## Minimum direct gap and ionisation energy of films with (110) faces

The minimum direct gap and ionisation energy of 9 films with (110) faces follow. They were calculated with PySCF, using PBE. The geometries come from an earlier relaxation with LDA.

```
crystal         crystal structure                     film  minimum direct gap (eV)  ionisation energy (eV)
CsRb2Cl3(110)                   –   8 Å, Rb at the surface                      4.3                     5.6
SnS2(110)                   I-42d                    5.7 Å                      1.9                     5.8
InSb(110)                       –  11 Å, Sb at the surface                      0.7                     4.4
AgInTe2(110)                I-42d                    4.5 Å                      1.7                     5.4
InAs(110)             zinc blende                   10.7 Å                      0.7                     4.7
In5Bi2Sb3(110)                  –  11 Å, Bi at the surface                      0.6                     4.1
CsCl(110)                       –   8 Å, Cs at the surface                      4.5                     5.4
PbSe(110)               rock salt                    8.7 Å                      1.1                     4.5
CsTl2Cl3(110)                   –   8 Å, Tl at the surface                      2.7                     6.1
```

The minimum direct gap ranges from 0.6 eV for In5Bi2Sb3(110) to 4.5 eV for CsCl(110). The ionisation energy and the minimum direct gap tend to rise together. A higher ionisation energy usually comes with a larger minimum direct gap. Not every pair fits. For SnS2(110) the ionisation energy is 5.8 eV and the minimum direct gap is 1.9 eV. For CsCl(110) they are 5.4 eV and 4.5 eV. The minimum direct gap of SnS2(110) is smaller, although its ionisation energy is higher. Split the table. The 3 crystals that contain chlorine average 3.8 eV in minimum direct gap. The others average 1.1 eV.